The table below lists the change in volume per atom and distance to the site's neighbours of 19 point defects in crystals that contain indium, as calculated with r2SCAN in VASP.

```
crystal,crystal structure,defect,change in volume (%),mean distance to neighbours (Å)
CaIn2,Cmcm,"25% Pb, +1% biaxial strain in the (10-10) plane",5.90,3.3449
In2AsP,P2_13,25% Te,4.84,2.9438
GaInSb2,Cm,16.7% Te,3.18,2.8529
AlInAsP,Pmm2,"Pb-doped, cell of 32 atoms",2.76,2.7528
AlInSbAs,P3m1,16.7% Sn,2.05,2.7029
AlIn2Sb3,I-4m2,"Te-doped, cell of 30 atoms",1.64,2.9365
Sr2Al7In,C222,25% Ba,1.25,3.5636
Ga2InSb2As,I-4m2,"Hf-doped, cell of 30 atoms",1.00,2.7720
InN,wurtzite,12.5% Cd,0.67,2.2364
In4Sb2AsP,I-4,"Se-doped, cell of 32 atoms",0.10,2.8095
In5As4P,R3m,6.25% Ge,0.06,2.6156
In5Sb4P,R3m,"Sn-doped, cell of 30 atoms",-0.07,2.7812
Al2Ga3InP6,P3m1,11.1% Si,-0.38,2.2920
InP,zinc blende,"Ti-doped, cell of 32 atoms",-0.75,2.4502
AlIn2SbP2,Imm2,"Ge-doped, cell of 30 atoms",-1.43,2.5479
InCuSe2,I-42d,"Ir-doped, cell of 32 atoms",-2.15,2.4189
In3Bi3S8,R-3m,"Zn-doped, cell of 28 atoms",-2.30,2.6125
InAlN2,R3m,"Si-doped, cell of 28 atoms",-3.34,1.7709
InS,Pnnm,25% Te,-6.19,2.7313
```

The distances to the site's neighbours roughly follow the changes in volume per atom, with the larger distances to the site's neighbours found mostly among the crystals of larger change in volume per atom. A counterexample is InN with 12.5% Cd, whose change in volume per atom (0.67 %) is larger than that of InS with 25% Te (-6.19 %) but whose distance to the site's neighbours (2.2364 Å) is smaller than the value for InS with 25% Te (2.7313 Å). The smallest change in volume per atom was calculated for InS with 25% Te, -6.19 %, whereas CaIn2 with 25% Pb reaches the largest change in volume per atom in the set, 5.90 %.